Vanadium-doped crystals and their substitution energy, gap between filled and empty levels and distance to the site's neighbours

Below are the substitution energy, gap between filled and empty levels and distance to the site's neighbours of 11 vanadium-doped crystals. All values come from PBE calculations run in the unnamed plane-wave code.

| crystal | crystal structure | defect | substitution energy (eV) | gap between filled and empty levels (eV) | mean distance to neighbours (Å) |
|---|---|---|---|---|---|
| WMoO6 | P4mm | V-doped, cell of 32 atoms | 0.67 | 0.000 | 1.827 |
| Zr3HfO8 | Pmm2 | V-doped, cell of 48 atoms | 3.71 | 0.407 | 1.854 |
| Si2GeN4 | Cc | V-doped, cell of 28 atoms | 1.40 | 0.420 | 1.875 |
| GeO2 | C2/m | V-doped, cell of 36 atoms | -2.75 | 0.000 | 1.886 |
| Ba4Ti2PtO10 | Cmce | V-doped, cell of 34 atoms | 2.14 | 0.307 | 1.922 |
| BaSr2Ti3O9 | P-3m1 | V-doped, cell of 45 atoms | 2.26 | 0.000 | 1.941 |
| GeSnO4 | Cmmm | V-doped, cell of 24 atoms | -2.32 | 0.409 | 1.958 |
| ZrHfTi2O8 | Pmm2 | V-doped, cell of 24 atoms | 2.47 | 0.055 | 1.963 |
| HfSnO4 | I4_1/amd | V-doped, cell of 24 atoms | 4.91 | 0.256 | 2.204 |
| WS2 | – | V-doped, sheet, cell of 36 atoms | 0.04 | 0.000 | 2.370 |
| Pt4Se7S | – | V-doped, sheet, cell of 24 atoms | -0.37 | 0.562 | 2.543 |

As far as this table goes, knowing the distance to the site's neighbours says little about the gap between filled and empty levels. Similar distances to the site's neighbours do not mean similar gaps between filled and empty levels, as V-doped GeSnO4 and V-doped ZrHfTi2O8 show with 1.958 Å and 1.963 Å against 0.409 eV and 0.055 eV.

Each defect is neutral, and its energy is for atoms exchanged with the pure elements.